## Computed effective hole mass, minimum direct gap and volume per atom of crystals that contain germanium

The table below lists effective hole mass, minimum direct gap and volume per atom for 8 crystals that contain germanium. All values were calculated with r2SCAN in VASP.

| crystal | structure | hole mass (mₑ) | minimum direct gap (eV) | volume per atom (Å³) |
|---|---|---|---|---|
| Si2GeCO8 | C2 | 2.6 | 5.45 | 11.71 |
| ZrGeO4 | Pmmn | 1.7 | 1.71 | 10.68 |
| TiGeSn2O8 | Cmm2 | 1.5 | 2.60 | 11.00 |
| Ge3Sn3N8 | C2 | 1.5 | 1.08 | 13.04 |
| Si2GeSnO8 | Imm2 | 1.4 | 3.48 | 9.27 |
| ZrSiGe2O6 | Pmm2 | 0.6 | 2.66 | 12.33 |
| Ge2TeSe | R3m | 0.3 | 0.81 | 25.69 |
| SiGe9 | I-4m2 | 0.1 | 0.65 | 22.59 |

The trend is negative. Crystals whose minimum direct gap is larger usually show a smaller volume per atom. Si2GeCO8 and ZrGeO4 do not fit. With 5.45 eV against 1.71 eV, Si2GeCO8 has the larger minimum direct gap. Its volume per atom, 11.71 Å³, is nonetheless larger than that of ZrGeO4, 10.68 Å³. For crystals that contain oxygen (5 of them), the average volume per atom is 11.00 Å³. For the others it is 20.44 Å³. The volume per atom ranges from 9.27 Å³ for Si2GeSnO8 to 25.69 Å³ for Ge2TeSe.